Computed lattice parameters a for crystals of space group I-42m that contain oxygen

The table below collects the lattice parameters a for 14 crystals of space group I-42m that contain oxygen, computed with SevenNet-l3i5+D3(BJ) in SevenNet. One column doesn't come from the calculations at all. The mean atomic mass follows directly from each formula.

```
crystal	a (Å)	mean atomic mass (u)
NaLaTi2O6	5.428	35.4
Rb3TaO8	7.110	47.1
NaLaSn2O6	5.635	49.5
Zn2AlAgO4	4.850	41.2
ZrHf3O8	5.072	62.9
NaLaHf2O6	5.664	61.5
K3TaO8	6.818	35.5
Zr3HfO8	5.109	48.3
NaLaZr2O6	5.720	44.0
LuScIn2O6	5.703	54.6
Zr2HfTiO8	5.055	44.7
Cs3TaO8	7.452	59.0
ZrHf2TiO8	5.027	52.0
Zr3GeO8	5.047	39.5
```

If we look down the lattice parameter a column, Cs3TaO8 has the largest lattice parameter a, 7.452 Å, while Zn2AlAgO4 has the smallest lattice parameter a, 4.850 Å. As for mean atomic mass and lattice parameter a, I can't see a clear link between them in these numbers. Look at NaLaTi2O6 and K3TaO8. Their mean atomic mass is nearly the same (35.4 u, 35.5 u), but the lattice parameter a is not: 5.428 Å for NaLaTi2O6, 6.818 Å for K3TaO8.